### Table of mean nearest-neighbour distance and maximum zone-centre phonon frequency without LO shift for crystals of space group C2

Calculated here with SevenNet-0+D3(BJ) in SevenNet: mean nearest-neighbour distance and maximum zone-centre phonon frequency without LO shift of 9 crystals of space group C2, one row per crystal.

```
crystal      mean nearest-neighbour distance (Å)  max. phonon at Γ, no LO shift (cm⁻¹)
KLiMn3O6                                  2.0170                                   582
Ge3CO8                                    1.6112                                  1032
Sn3CO8                                    1.7805                                  1123
RbLiMn3O6                                 2.0181                                   572
Zn2Cd3Sn3O8                               2.0691                                   500
ZnHg2Se3                                  2.5182                                   219
CsLiMn3O6                                 2.0274                                   561
Rb2GePbO4                                 2.1322                                   648
SnSiO4                                    1.7029                                  1127
```

At the top of the range sits ZnHg2Se3, with a mean nearest-neighbour distance of 2.5182 Å. Ge3CO8 is at the bottom with 1.6112 Å. Sorting by maximum zone-centre phonon frequency without LO shift roughly reverses the order by mean nearest-neighbour distance, with a higher maximum zone-centre phonon frequency without LO shift usually meaning a smaller mean nearest-neighbour distance. Not every pair follows the tendency. The maximum zone-centre phonon frequency without LO shift of Rb2GePbO4 is higher than that of RbLiMn3O6 (648 cm⁻¹ versus 572 cm⁻¹), while its mean nearest-neighbour distance of 2.1322 Å is larger than the 2.0181 Å of RbLiMn3O6. For KLiMn3O6 2.0170 Å, RbLiMn3O6 2.0181 Å, CsLiMn3O6 2.0274 Å, where only one element changes down a group, the mean nearest-neighbour distance rises steadily.